We report the ionisation energy, electron affinity and minimum direct gap of 12 single layers. Every value results from a calculation with PBE in VASP 6.6.1.

```
crystal   ionisation energy (eV)  electron affinity (eV)  minimum direct gap (eV)
H3OF                       8.833                    1.77                      7.1
SrBi2O4                    4.730                    1.95                      3.0
ZnPb2O3                    4.108                    2.18                      1.9
H3BrO                      7.487                    2.26                      5.4
Sn2TeSe                    4.176                    3.41                      0.8
Zn2SnBr6                   6.344                    3.59                      2.9
GaCl3                      7.986                    4.10                      3.9
GaTeCl                     6.647                    4.35                      2.3
ZnTe                       5.191                    4.40                      0.8
GaI3                       6.192                    4.77                      1.5
PtSn2S6                    6.351                    4.85                      1.9
S3Br                       5.284                    5.07                      0.2
```

- Of all entries, H3OF shows the largest minimum direct gap, at 7.1 eV, while S3Br shows the smallest minimum direct gap, at 0.2 eV.
- The minimum direct gap and the ionisation energy follow a common trend: where the minimum direct gap is larger, the ionisation energy is usually higher too.
- Compared with S3Br, ZnPb2O3 has a larger minimum direct gap (1.9 eV against 0.2 eV), yet a lower ionisation energy (4.108 eV against 5.284 eV), contrary to the trend.
- For the 4 entries that contain oxygen, the average minimum direct gap comes to 4.3 eV, while the remaining entries average 1.8 eV.